### Calculated maximum atomic spin moment and density for crystals of space group P3m1 that contain oxygen

For 6 crystals of space group P3m1 that contain oxygen, we compute the maximum atomic spin moment and density with LDA, using VASP, and collect the results in the table below.

| crystal | max. spin moment of an atom (μB) | density (g/cm³) |
|---|---|---|
| EuSiCO | 6.2 | 5.63 |
| ZnCoO2 | 2.2 | 5.91 |
| CdNiO2 | 1.3 | 6.60 |
| La3GdO6 | 6.8 | 7.40 |
| GdYO3 | 6.8 | 7.40 |
| HfTiVO6 | 1.0 | 7.46 |

We find no clear connection between the maximum atomic spin moment and the density of these crystals. HfTiVO6 has the highest density in the table (7.46 g/cm³), and EuSiCO has the lowest density (5.63 g/cm³).